### Distance to the site's neighbours, maximum gap near the Fermi level and change in volume per atom of selenium-doped crystals

For 9 selenium-doped crystals, the table gives the distance to the site's neighbours, maximum gap near the Fermi level and change in volume per atom. These values come from calculations with PBEsol, carried out in Quantum ESPRESSO 7.5.

| crystal | crystal structure | defect | mean distance to neighbours (Å) | max. gap near the Fermi level (eV) | change in volume (%) |
|---|---|---|---|---|---|
| LiCl | Immm | Se-doped, +1.6% biaxial strain in the (110) plane, cell of 32 atoms | 2.6468 | 4.574 | 1.854 |
| KCl | CsCl type | Se-doped, cell of 32 atoms | 3.3041 | 3.817 | 1.345 |
| RbCl | Cmmm | Se-doped, −1.2% biaxial strain in the (110) plane, cell of 32 atoms | 3.4243 | 3.410 | 1.427 |
| PbClF | P4/nmm | Se-doped, cell of 24 atoms | 3.2912 | 2.373 | 0.734 |
| CaH12I2O6 | P321 | Se-doped, cell of 42 atoms | 2.4019 | 2.185 | -3.216 |
| ZnS | P6_3mc | Se-doped, cell of 48 atoms | 2.4099 | 2.031 | 0.670 |
| CuI | zinc blende | Se-doped, cell of 32 atoms | 2.3120 | 1.167 | -1.953 |
| Ge3N4 | I-43d | Se-doped, cell of 28 atoms | 2.3385 | 0.767 | 6.474 |
| K2PtI6 | P4/mnc | Se-doped, cell of 36 atoms | 2.4379 | 0.537 | -0.636 |

The largest distance to the site's neighbours in the table belongs to Se-doped RbCl, at 3.4243 Å, and the smallest to Se-doped CuI, at 2.3120 Å. The maximum gap near the Fermi level and the distance to the site's neighbours tend to move together. A larger maximum gap near the Fermi level usually comes with a larger distance to the site's neighbours, but not in every case. Se-doped LiCl does not fit this tendency: its maximum gap near the Fermi level is larger than that of Se-doped RbCl (4.574 eV against 3.410 eV), yet its distance to the site's neighbours is smaller (2.6468 Å against 3.4243 Å). Among the crystals, 4 contain chlorine. Their mean distance to the site's neighbours is 3.1666 Å, whereas that of the others is 2.3800 Å.